### Films that contain tellurium and their calculated band gap, mean nearest-neighbour distance and work function

The table below gives band gap, mean nearest-neighbour distance and work function for 14 films that contain tellurium. All values were obtained from LDA calculations carried out in CP2K 2026.2.

| crystal | crystal structure | film | band gap (eV) | mean nearest-neighbour distance (Å) | work function (eV) |
|---|---|---|---|---|---|
| Mn3P2Te(100) | – | 8 Å, Te at the surface | 0.000 | 2.32 | 4.6 |
| TlNi2TeS(101) | – | 7 Å, Te at the surface | 0.000 | 2.35 | 4.5 |
| ZnNiAs2Te2(100) | Pmn2_1 | 8.7 Å | 0.000 | 2.42 | 4.6 |
| NiTe(11-20) | NiAs type | 4.0 Å | 0.000 | 2.49 | 4.4 |
| NiTe2(10-10) | CdI2 type | 10.0 Å | 0.000 | 2.50 | 4.9 |
| Ni4Te3S(10-10) | – | 14 Å, S at the surface | 0.000 | 2.51 | 5.3 |
| Ni4Te3Se(10-10) | – | 14 Å, Se at the surface | 0.000 | 2.54 | 5.1 |
| Cd2Ge3Te5(11-20) | – | 10 Å, Cd at the surface | 0.000 | 2.78 | 4.8 |
| ZrTe(010) | Pnma | 5.6 Å | 0.000 | 2.79 | 4.1 |
| CdGeTe2(100) | – | 12 Å, Cd at the surface | 0.000 | 2.84 | 4.9 |
| Sn2TeSe(100) | C2/m | 7.1 Å | 0.000 | 2.85 | 4.4 |
| GeSb2Te4(10-11) | R-3m | 3.8 Å | 0.000 | 2.88 | 5.1 |
| CdSnTe2(11-20) | R-3m | 6.5 Å | 0.000 | 2.89 | 4.8 |
| Sn3Te2Se(010) | C2/m | 6.6 Å | 0.000 | 2.96 | 4.4 |

The values of the mean nearest-neighbour distance span a range between Mn3P2Te(100), at 2.32 Å, and Sn3Te2Se(010), at 2.96 Å. For these crystals, knowing the work function says little about the mean nearest-neighbour distance.